### Change in volume per atom and distance to the site's neighbours for a set of point defects in crystals that contain carbon

The following table collects calculated values of the change in volume per atom and distance to the site's neighbours for 14 point defects in crystals that contain carbon. Each value was obtained with GFN1-xTB, as implemented in tblite.

| crystal | crystal structure | defect | change in volume (%) | mean distance to neighbours (Å) |
|---|---|---|---|---|
| Si6GeC5 | Cm | 16.7% Ga | 2.351 | 2.104 |
| Si5Ge3C2 | R3m | In-doped, cell of 30 atoms | 0.458 | 2.659 |
| GeC | P6_3mc | 6.25% N, −2% biaxial strain in the (0001) plane | 1.386 | 2.058 |
| Si3Ge3SnC | Pmm2 | P-doped, cell of 32 atoms | 2.070 | 2.406 |
| Ti8C5 | R-3m | N-doped, cell of 52 atoms | -0.237 | 2.119 |
| SiGe3C4 | Cm | 16.7% Sb | 1.592 | 2.245 |
| Ti2CN | Cmmm | 6.25% Sn | -1.470 | 2.128 |
| Ge5C | P-62m | 16.7% As | 3.938 | 1.999 |
| Ti4CN3 | R-3m | Cl-doped, cell of 32 atoms | 3.239 | 2.326 |
| Ti5C2N3 | C2/m | O-doped, cell of 30 atoms | 0.096 | 2.169 |
| C | R-3m | B-doped, cell of 64 atoms | 1.063 | 1.490 |
| Si5SnC6 | P31m | N-doped, cell of 36 atoms | -0.278 | 1.943 |
| Ti4C3 | R-3m | Zn-doped, cell of 28 atoms | -1.972 | 2.316 |
| TiC | P6_3/mmc | N-doped, cell of 32 atoms | -0.673 | 2.057 |

The distance to the site's neighbours does not follow the change in volume per atom in any evident way. A mean change in volume per atom of 1.966 % is found for the 6 crystals that contain germanium. The rest of the table gives a mean of -0.029 %. The change in volume per atom ranges from -1.972 % for Zn-doped Ti4C3 to 3.938 % for Ge5C with 16.7% As.